## Mean nearest-neighbour distance, formation energy and density for a set of crystals of space group P3m1

The table below gives calculated values of the mean nearest-neighbour distance, formation energy and density for 11 crystals of space group P3m1. All calculations used PBE as implemented in Quantum ESPRESSO 7.5.

```
crystal     mean nearest-neighbour distance (Å)  formation energy (eV/atom)  density (g/cm³)
TaNbC                                      2.19                     -0.6057           11.263
Zr3Hf2VN6                                  2.24                     -1.5186            9.262
ZrTiMo4N6                                  2.18                     -0.7408            8.105
SnPbBi2                                    3.16                      0.0810            7.994
TaNb5N6                                    1.98                     -0.7824            7.629
CdHg3S4                                    2.58                     -0.2756            6.562
Zn3PbTe4                                   2.73                     -0.3656            5.686
BaSrMnSnO6                                 2.11                     -2.1098            5.388
In4As3P                                    2.64                     -0.2288            5.157
AlIn5As6                                   2.62                     -0.2670            5.092
ScAl2N3                                    1.94                     -1.3845            3.271
```

For these crystals, knowing the density gives little indication of the formation energy.